**Results for single layers: band gap, electron affinity and ionisation energy**

The table lists band gap, electron affinity and ionisation energy for 14 single layers. We compute all values with LAK in VASP. The structures come from an earlier relaxation with PBEsol, a different method from the one used here.

```
crystal   band gap (eV)  electron affinity (eV)  ionisation energy (eV)
Pb4SO3             1.81                    2.49                   4.301
GeS                1.73                    2.93                   4.661
GeSe               1.13                    3.03                   4.158
WTe2               1.39                    3.24                   4.630
GeTe               0.44                    3.32                   3.763
WSe2               1.88                    3.32                   5.204
GaIn5Te6           2.04                    3.53                   5.570
CuTe2Cl            1.13                    3.98                   5.101
ZnHgBr4            2.58                    4.57                   7.147
ZnHgI4             1.41                    4.76                   6.161
Bi4Sb2S9           1.31                    4.87                   6.178
ZrHfSe4            0.88                    4.97                   5.854
HfS2               1.82                    4.98                   6.800
GeSnS4             1.59                    5.33                   6.921
```

- The electron affinity and the ionisation energy tend to rise together here: a larger electron affinity usually comes with a higher ionisation energy.
- Not every pair follows the pattern. For GeTe and GeS, the electron affinities are 3.32 eV and 2.93 eV, so GeTe has the larger electron affinity, yet the ionisation energies are 3.763 eV and 4.661 eV, and the ionisation energy of GeTe is the lower one.
- For the electron affinity, GeSnS4 leads the table with 5.33 eV, and Pb4SO3 comes last with 2.49 eV.